## Computed band gap and effective electron mass of crystals of four elements

The table below lists the band gap and effective electron mass of 6 crystals of four elements. All values were calculated with N12-SX in VASP 6.6.1.

\begin{tabular}{lrr}
\hline
crystal & band gap (eV) & electron mass (mₑ) \\
\hline
In3AgAs2Se2 (P-4m2) & 0.474 & 0.05 \\
KLiHgTe2 (I-4m2) & 1.360 & 0.14 \\
Al3AgAs2Se2 (P-4m2) & 2.204 & 0.17 \\
KLiCdTe2 (I-4m2) & 2.252 & 0.18 \\
KLiZnTe2 (I-4m2) & 2.425 & 0.19 \\
KLiMgTe2 (I-4m2) & 3.126 & 0.22 \\
\hline
\end{tabular}

KLiMgTe2 came out with the largest band gap, 3.126 eV, and In3AgAs2Se2 with the smallest band gap, 0.474 eV. I found that the band gap and the effective electron mass put the crystals in the same order, with no exceptions. In the series KLiZnTe2 2.425 eV, KLiCdTe2 2.252 eV, KLiHgTe2 1.360 eV, only one element changed, moving down a group of the periodic table, and the band gap decreased at every step.